Computed mean nearest-neighbour distance, minimum optical phonon frequency and maximum zone-centre phonon frequency without LO shift, crystals that contain antimony

I used SevenNet 0.13.0 with SevenNet-0 to calculate the mean nearest-neighbour distance, minimum optical phonon frequency and maximum zone-centre phonon frequency without LO shift of the 8 crystals that contain antimony in this table.

| crystal | mean nearest-neighbour distance (Å) | min. optical phonon at Γ (cm⁻¹) | max. phonon at Γ, no LO shift (cm⁻¹) |
|---|---|---|---|
| TaSbO4 (I-4m2) | 2.046 | 40.09 | 569.8 |
| BiSbO4 (P-4m2) | 2.185 | -200.67 | 552.7 |
| K2NbSbO6 (P4/mmm) | 2.189 | -174.74 | 759.4 |
| Ba3CdSb2O9 (P-3m1) | 2.212 | 40.62 | 708.2 |
| Mn3Cu3Sb2P (P3m1) | 2.496 | -41.97 | 256.1 |
| NbSbH2O6 (R-3) | 1.556 | -1576.10 | 1474.0 |
| Ba4Sb3 (I-43d) | 3.496 | 29.58 | 77.3 |
| In5Sb3P2 (I-4m2) | 2.719 | 30.08 | 266.9 |

Of all entries, Ba4Sb3 comes out with the largest mean nearest-neighbour distance (3.496 Å). The smallest mean nearest-neighbour distance is that of NbSbH2O6, at 1.556 Å. As a rule in this table, a higher maximum zone-centre phonon frequency without LO shift goes together with a smaller mean nearest-neighbour distance. K2NbSbO6 and TaSbO4 go against this. K2NbSbO6 has the higher maximum zone-centre phonon frequency without LO shift of the two, 759.4 cm⁻¹ compared with 569.8 cm⁻¹, but its mean nearest-neighbour distance, 2.189 Å, is larger than the 2.046 Å of TaSbO4.

Where the table shows a phonon frequency below zero, the frequency is in fact imaginary, so the structure would not stay in this form.